Calculations with HSE06+D3(BJ) in VASP gave the minimum direct gaps of the 12 crystals of two elements listed here. Structural relaxation had been carried out earlier with a different method, r2SCAN+D3(BJ). The mean atomic mass listed for each crystal followed from its formula and was not computed.

| crystal | minimum direct gap (eV) | mean atomic mass (u) |
|---|---|---|
| PtO2 (CdI2 type) | 3.5 | 75.69 |
| RuO4 (C2/c) | 3.6 | 33.01 |
| SiSe2 (CdI2 type) | 1.9 | 62.01 |
| SiP (R-3m) | 2.7 | 29.53 |
| SnSe2 (R-3m) | 1.3 | 92.22 |
| C5Cl4 (P2_1/c) | 3.0 | 22.43 |
| ZnTe (R-3m) | 1.7 | 96.49 |
| WSe2 (R3m) | 2.0 | 113.93 |
| InSe (P-6m2) | 1.2 | 96.90 |
| InS (R3m) | 1.7 | 73.44 |
| CO2 (Pbcn) | 8.5 | 14.67 |
| MoF6 (Pnma) | 5.8 | 29.99 |

CO2 showed the largest minimum direct gap in the table (8.5 eV), while the smallest minimum direct gap, 1.2 eV, was found for InSe. The table showed a tendency for crystals of larger minimum direct gap to have a lower mean atomic mass. An exception was WSe2: its minimum direct gap of 2.0 eV was larger than the 1.3 eV of SnSe2, yet its mean atomic mass, 113.93 u, was higher than that of SnSe2, 92.22 u. Taken separately, the 3 crystals that contain oxygen averaged 5.2 eV in minimum direct gap, while the others averaged 2.4 eV.